Computed band gap, density and mean nearest-neighbour distance of selected crystals of space group C2 that contain oxygen

The table lists the band gap, density and mean nearest-neighbour distance of 10 crystals of space group C2 that contain oxygen, calculated with r2SCAN+rVV10 in the unnamed plane-wave code.

```
crystal    band gap (eV)  density (g/cm³)  mean nearest-neighbour distance (Å)
Li4HfCO6            5.02            4.127                                 1.69
Li4ZrCO6            4.99            2.947                                 1.69
Li2TaNbO6           4.15            5.432                                 1.98
Li4TiCO6            4.63            2.601                                 1.66
Li4GeCO6            5.01            3.006                                 1.64
ZrWO5               1.89            5.881                                 1.88
LaYNb2O8            4.14            5.777                                 1.96
NbI2O               1.05            5.556                                 2.34
V2MnCdO7            1.03            4.418                                 1.79
Li4VCO6             1.10            2.708                                 1.66
```

The mean nearest-neighbour distance ranges from 1.64 Å for Li4GeCO6 to 2.34 Å for NbI2O. Crystals with a larger mean nearest-neighbour distance mostly also have a higher density. One exception is Li2TaNbO6. Its mean nearest-neighbour distance is larger than that of ZrWO5 (1.98 Å against 1.88 Å), but its density, 5.432 g/cm³, is lower than that of ZrWO5, 5.881 g/cm³. It should be kept in mind that these calculations do not establish whether each crystal can be made, and some are known only on paper.